A survey of films that contain copper: computed maximum atomic spin moment and work function

Calculations with VASP at the r2SCAN level supply the maximum atomic spin moment and work function of the 8 films that contain copper assembled in the table. The structures had been optimised beforehand with PBE, a different method from that of the present calculations.

```
crystal          crystal structure    film  max. spin moment of an atom (μB)  work function (eV)
Co3Cu2(001)                   Immm   6.3 Å                              1.90               4.531
CoCu(11-20)                   R-3m   7.5 Å                              2.02               4.445
Co2Cu4Ag(100)                 C2/m  10.5 Å                              2.00               4.560
AlCoCu(110)           half-Heusler   3.9 Å                              1.54               4.241
CoNiCu(110)                   I4mm   8.8 Å                              2.07               4.594
CoNiCuSn(010)               P2_1/m   4.3 Å                              1.93               4.579
Na2CuO2(010)                  Immm   9.1 Å                              0.58               3.250
Al2CoCuRu2(100)               Cmmm   4.1 Å                              1.78               4.530
```

The largest maximum atomic spin moment in the set belongs to CoNiCu(110) (2.07 μB), and the smallest to Na2CuO2(010) (0.58 μB). In most of these crystals a larger work function is matched by a larger maximum atomic spin moment, although this holds as a tendency rather than a rule. One departure from the trend concerns Co3Cu2(001) and CoCu(11-20). Although the work function of Co3Cu2(001) is larger, at 4.531 eV compared with 4.445 eV, its maximum atomic spin moment is smaller, 1.90 μB against 2.02 μB.